Using UPET at the PET-MAD-S 1.6 level, we calculated the mean nearest-neighbour distance and density of 15 crystals that contain silicon. The results are tabulated below. The mean atomic mass in the table is not a calculated result but follows directly from the chemical formula.

| crystal | mean nearest-neighbour distance (Å) | mean atomic mass (u) | density (g/cm³) |
|---|---|---|---|
| Si2CN4 (Aea2) | 1.4889 | 18 | 2.23 |
| SiO2 (I-42d) | 1.6138 | 20 | 2.22 |
| CdSiB4 (Pmmm) | 2.0159 | 31 | 5.00 |
| SiS2 (I-42d) | 2.1400 | 31 | 2.28 |
| Si6SnC3 (Cm) | 1.9269 | 32 | 3.88 |
| Si5Sn (Amm2) | 2.3851 | 43 | 3.21 |
| HfSiO4 (Cmmm) | 1.8409 | 45 | 7.41 |
| TiVCo2Si2 (Pmn2_1) | 2.3401 | 45 | 6.18 |
| Si6Ge3Sn2C (Cm) | 2.2838 | 53 | 4.19 |
| Si3As4 (P31c) | 2.3619 | 55 | 3.91 |
| Zr2SiC (Pmmn) | 2.3842 | 56 | 5.72 |
| Si2Ge5Sn (P-42m) | 2.4566 | 67 | 4.75 |
| HfTi2TaSi4Ge4 (C222) | 2.5921 | 72 | 7.67 |
| Co3PtSi2Ge2 (Pm) | 2.3148 | 72 | 9.12 |
| Cd7Si (P4/mmm) | 3.0648 | 102 | 8.15 |

Cd7Si tops the table for mean nearest-neighbour distance with 3.0648 Å, while Si2CN4 comes last with 1.4889 Å. As a rule, though not in every case, the mean atomic mass is higher where the mean nearest-neighbour distance is larger.

Si5Sn and Co3PtSi2Ge2 go against this tendency. Si5Sn has the larger mean nearest-neighbour distance (2.3851 Å against 2.3148 Å), yet its mean atomic mass is lower (43 u against 72 u). Another such case is SiS2. Its mean nearest-neighbour distance is larger than that of HfSiO4 (2.1400 Å and 1.8409 Å respectively), yet its mean atomic mass is lower (31 u as opposed to 45 u).